### Table of minimum direct gaps for crystals that contain tantalum

For 6 crystals that contain tantalum we computed the minimum direct gaps with r2SCAN in GPAW, and the results are collected in the table. The crystal structures were relaxed beforehand with LDA, a different method from the one used for these values. The mean atomic mass is not a calculated property here. It is taken straight from the composition given by the formula.

```
crystal	mean atomic mass (u)	minimum direct gap (eV)
Li2TaNbO6 (R3)	38.4	4.1
Li2TaSbO6 (R3)	41.3	4.3
BaNaZrTaO6 (F-43m)	52.8	3.3
Ta2O5 (Cmmm)	63.1	3.3
LaTaO4 (Cmc2_1)	64.0	3.9
TaNO (P2_1/c)	70.3	2.6
```

The minimum direct gap spans the range from 2.6 eV for TaNO to 4.3 eV for Li2TaSbO6. A lower mean atomic mass is usually found in the crystals with a larger minimum direct gap, although not in every case. Compare LaTaO4 with BaNaZrTaO6. Although LaTaO4 has a larger minimum direct gap (3.9 eV versus 3.3 eV), its mean atomic mass is higher (64.0 u versus 52.8 u).